Transverse speed of sound and longitudinal speed of sound of crystals of space group Pm

Below are the transverse speed of sound and longitudinal speed of sound of 7 crystals of space group Pm. They were calculated with MACE, using MACE-MPA-0.

| crystal | transverse speed of sound (km/s) | longitudinal speed of sound (km/s) |
|---|---|---|
| Zr3HfSi4 | 3.9 | 6.53 |
| Zr2TiMoSi4 | 4.0 | 6.99 |
| AlCd2Pd | 1.6 | 3.28 |
| CdSnH2O4 | 3.0 | 5.31 |
| Ba2Sc4ZrHfO12 | 3.3 | 6.33 |
| CaHfTiPbO6 | 2.6 | 5.09 |
| CoPd3Si4 | 3.0 | 5.76 |

As a tendency, the transverse speed of sound was higher for crystals with a higher longitudinal speed of sound. At 4.0 km/s, Zr2TiMoSi4 showed the highest transverse speed of sound of the table. AlCd2Pd showed the lowest transverse speed of sound, at 1.6 km/s. It was not shown by calculations of this kind that all of these crystals can be made, and some exist only on paper.